### Ionisation energy and band gap of films with (010) faces

The table lists the ionisation energy and band gap of 10 films with (010) faces, calculated with RPBE in VASP. The crystal structures were relaxed beforehand with PBEsol.

```
crystal,crystal structure,film,ionisation energy (eV),band gap (eV)
ScAlGaN3(010),Imm2,4.3 Å,4.21,1.95
CaH2(010),Pnma,3.5 Å,5.03,3.48
Ge2SeS(010),Cm,7.7 Å,4.75,0.86
Mg3ZnO4(010),C2/m,7.5 Å,4.39,1.39
Ta2O5(010),Cmmm,6.5 Å,5.44,2.01
HfO2(010),P2_1/c,7.8 Å,3.55,1.74
PbF2(010),Pnma,7.7 Å,6.43,4.43
ZnCdF4(010),Cmmm,14.0 Å,7.87,2.88
SiGe(010),Imm2,"6.5 Å, H-capped",4.57,0.87
YTaO4(010),P2_1/c,9.9 Å,7.23,3.71
```

Across the table, the band gap tends to be larger in crystals whose ionisation energy is higher. The tendency does not hold for Ge2SeS(010) and ScAlGaN3(010). Although the ionisation energy of Ge2SeS(010), 4.75 eV, is higher than that of ScAlGaN3(010), 4.21 eV, its band gap of 0.86 eV is smaller than the 1.95 eV of ScAlGaN3(010). The highest ionisation energy in the table belongs to ZnCdF4(010), at 7.87 eV, and the lowest to HfO2(010), at 3.55 eV.